Data for crystals of space group P3m1: density, volume per atom and formation energy

The table below lists the density, volume per atom and formation energy of 19 crystals of space group P3m1, as I calculated them with PBE in VASP. Unlike the other columns, the mean atomic mass comes from the formula, not from the calculations.

| crystal | mean atomic mass (u) | density (g/cm³) | volume per atom (Å³) | formation energy (eV/atom) |
|---|---|---|---|---|
| MgZn4SnO6 | 42 | 5.20 | 13.33 | -1.5306 |
| Zr3Hf2VN6 | 64 | 9.27 | 11.43 | -1.5290 |
| Hf5NbC3N3 | 89 | 12.33 | 11.93 | -1.3477 |
| Al2Ga2SbN3 | 45 | 4.89 | 15.15 | -0.6408 |
| Zr3Ni2RuSi3 | 64 | 6.14 | 17.32 | -0.4971 |
| WMo7N8 | 60 | 9.88 | 10.16 | -0.4042 |
| K3NaAu8 | 143 | 10.33 | 22.98 | -0.3099 |
| Ag4Au2BrCl5 | 90 | 5.34 | 28.05 | -0.2809 |
| ZnHg2PbTe2S2 | 124 | 6.51 | 31.68 | -0.2251 |
| AlGa5Sb6 | 92 | 5.08 | 30.12 | -0.1603 |
| Ga2InBiAs2 | 102 | 5.89 | 28.81 | -0.1080 |
| Si7SnC8 | 26 | 3.82 | 11.18 | -0.0613 |
| AlSbAsP | 64 | 3.81 | 27.75 | -0.0391 |
| Si9Ge7 | 48 | 3.63 | 21.76 | 0.0320 |
| SiGe4Sn3 | 84 | 5.03 | 27.83 | 0.1169 |
| NbSi3Ge2C2 | 43 | 4.96 | 14.48 | 0.1242 |
| SnPbSbN | 115 | 7.89 | 24.29 | 0.1986 |
| Si3C5 | 18 | 3.16 | 9.47 | 0.2165 |
| Si3Pb2C5 | 56 | 6.84 | 13.57 | 0.6887 |

No crystal here has a volume per atom above that of ZnHg2PbTe2S2 (31.68 Å³) or below that of Si3C5 (9.47 Å³). Where the volume per atom is larger, the mean atomic mass tends to be higher too. The tendency does not hold for Si9Ge7 and Hf5NbC3N3. The volume per atom of Si9Ge7 is larger (21.76 Å³ against 11.93 Å³), but its mean atomic mass (48 u) is lower than that of Hf5NbC3N3 (89 u). Averaged over the 5 crystals that contain carbon, the volume per atom is 12.13 Å³. For the rest it is 22.19 Å³.